We calculated the change in volume per atom, distance to the site's neighbours and density of states near the Fermi level of 11 point defects in crystals that contain titanium with LDA, using VASP 6.6.1, and collected the results in the table below.

```
crystal     crystal structure                      defect  change in volume (%)  mean distance to neighbours (Å)  DOS within 0.4 eV of the Fermi level (states/eV per atom)
MgTiB4                 P6/mmm                     2.78% C                -0.495                             1.67                                                       0.17
ZrHfTiN3                 P3m1  Bi-doped, cell of 24 atoms                 3.748                             2.35                                                       0.32
TiTa2NbC4                Cmmm                    12.5% Ge                 7.482                             2.40                                                       0.33
HfTiN2                 P4/mmm                       25% W                -1.923                             2.16                                                       0.37
TiNb3Al2C2               P3m1   P-doped, cell of 32 atoms                 2.615                             2.30                                                       0.40
Ti4CN3                   Pmmm                    16.7% Cl                 7.632                             2.37                                                       0.42
Ti2Nb2CN3              I4/mmm   O-doped, cell of 32 atoms                 0.305                             2.25                                                       0.43
TiAl2                I4_1/amd  Zn-doped, cell of 24 atoms                -0.509                             2.77                                                       0.45
TiSi                     Pnma                    12.5% Mg                 2.252                             2.65                                                       0.47
LaTi3Si4                   Pm                      25% Sb                 6.898                             2.86                                                       0.62
Ti                     P6/mmm  Ta-doped, cell of 36 atoms                 0.340                             2.81                                                       1.11
```

- Across the table, the distance to the site's neighbours and the density of states near the Fermi level mostly increased together.
- Against this tendency, the distance to the site's neighbours of TiTa2NbC4 with 12.5% Ge (2.40 Å) exceeded that of O-doped Ti2Nb2CN3 (2.25 Å), while the density of states near the Fermi level of TiTa2NbC4 with 12.5% Ge, at 0.33 states/eV per atom, was lower than that of O-doped Ti2Nb2CN3, at 0.43 states/eV per atom.
- The highest density of states near the Fermi level in the table was found for Ta-doped Ti, at 1.11 states/eV per atom, and the lowest for MgTiB4 with 2.78% C, at 0.17 states/eV per atom.
- The crystals Zn-doped TiAl2 and Ta-doped Ti had nearly the same distance to the site's neighbours (2.77 Å and 2.81 Å) but clearly different values of density of states near the Fermi level (0.45 states/eV per atom and 1.11 states/eV per atom).